So what's in the table: 10 films that contain calcium, with surface energy and work function for each, worked out using LDA in GPAW.

```
crystal          crystal structure    film  surface energy (J/m²)  work function (eV)
CaSn(010)                     Cmcm  22.6 Å                   0.50                 2.7
CaMoS2Cl(100)                I-4m2   5.7 Å                   0.71                 4.6
CaGe(001)                     Cmcm  11.8 Å                   0.88                 3.7
Ca2Au2Pb(100)               P4/mbm   7.8 Å                   1.00                 3.5
CaZnBeGe2(100)              P4/nmm   8.1 Å                   1.05                 4.2
CaZrAl2Pb2(100)               I4mm   6.4 Å                   1.06                 3.9
CaBe2Ge2(100)               P4/nmm   7.9 Å                   1.13                 4.1
CaMn2AsP(11-20)               P3m1   7.5 Å                   1.43                 4.0
CaHfPt2(010)                  Amm2   5.1 Å                   1.61                 3.9
CaHfSi2(010)                  Amm2   8.0 Å                   1.77                 3.8
```

The highest surface energy in the table belongs to CaHfSi2(010), at 1.77 J/m², and the lowest to CaSn(010), at 0.50 J/m². Sorting by work function doesn't put surface energy in any recognisable order here.